The band gap, electron affinity, surface energy and ionisation energy of films that contain tellurium

We look at 12 films that contain tellurium in this table. The columns hold the band gap, electron affinity, surface energy and ionisation energy. Every value was calculated with VASP 6.6.1 using PBEsol.

| crystal | crystal structure | film | band gap (eV) | electron affinity (eV) | surface energy (J/m²) | ionisation energy (eV) |
|---|---|---|---|---|---|---|
| Mg3TeSeS(100) | Imm2 | 10.7 Å | 2.1 | 3.5 | 0.46 | 5.51 |
| Bi3SbTe5Se(010) | Cm | 6.5 Å | 0.7 | 4.1 | 0.41 | 4.85 |
| BaTe3(100) | P-42_1m | 4.0 Å | 0.6 | 3.7 | 0.39 | 4.34 |
| Sb2Te2Se(010) | C2/m | 6.3 Å | 0.3 | 4.3 | 0.36 | 4.59 |
| SnPbTeSe(11-20) | R3m | 8.8 Å | 0.7 | 3.9 | 0.33 | 4.61 |
| Ge4SnTe3Se2(010) | Cm | 8.2 Å | 0.5 | 4.1 | 0.31 | 4.68 |
| Mg3Zn2CdTe6(10-10) | P31m | 13.4 Å | 1.9 | 3.6 | 0.30 | 5.58 |
| Cd5TeSeS3(11-20) | R3m | 4.2 Å | 2.0 | 3.7 | 0.28 | 5.77 |
| CdTe(110) | zinc blende | 9.1 Å | 1.4 | 3.9 | 0.27 | 5.29 |
| SnPb2TeSe2(100) | Imm2 | 4.4 Å | 1.0 | 3.6 | 0.24 | 4.56 |
| LiGaTe2(11-20) | R3m | 4.3 Å | 2.2 | 3.7 | 0.19 | 5.89 |
| Hg5Te4S(100) | Imm2 | 4.5 Å | 1.3 | 3.8 | 0.14 | 5.11 |

For LiGaTe2(11-20) the band gap is 2.2 eV. No crystal in the table goes above that. For Sb2Te2Se(010) it is 0.3 eV, and none goes below. Now compare ionisation energy and band gap. Crystals with a higher ionisation energy mostly have a larger band gap as well. This is a tendency, not a strict rule.

The trend does not hold for every pair. Compare Ge4SnTe3Se2(010) with SnPb2TeSe2(100). The ionisation energy of Ge4SnTe3Se2(010) is 4.68 eV, that of SnPb2TeSe2(100) is 4.56 eV. But the band gap of Ge4SnTe3Se2(010) is smaller, at 0.5 eV against 1.0 eV. Look at the 3 crystals that contain sulfur. On average their band gap is 1.8 eV. For all the others it is 1.0 eV.